For 8 films that contain zinc I calculated the band gap and electron affinity with PBEsol, using Quantum ESPRESSO. The results are in the table below.

| crystal | crystal structure | film | band gap (eV) | electron affinity (eV) |
|---|---|---|---|---|
| ZnS(10-10) | wurtzite | 13.1 Å | 2.230 | 3.7 |
| MgZnO2(100) | Pmn2_1 | 9.8 Å | 2.115 | 3.7 |
| MnZnCdTe3(010) | Imm2 | 4.4 Å | 0.683 | 4.0 |
| CdZnS2(11-20) | – | 8 Å, S at the surface | 2.132 | 4.0 |
| ZnO(110) | zinc blende | 4.8 Å | 1.508 | 4.4 |
| MgZn2CdO4(010) | Cm | 6.7 Å | 1.441 | 4.4 |
| ZnGeN2(010) | P2_1/c | 6.4 Å | 1.540 | 4.3 |
| Ba2ZnO3(001) | C2/c | 12.4 Å | 2.414 | 1.7 |

On the whole, electron affinity falls as band gap rises in this table, with some exceptions. ZnO(110) does not fit the trend. Compared with MnZnCdTe3(010), its band gap is larger (1.508 eV against 0.683 eV), while its electron affinity is larger (4.4 eV against 4.0 eV).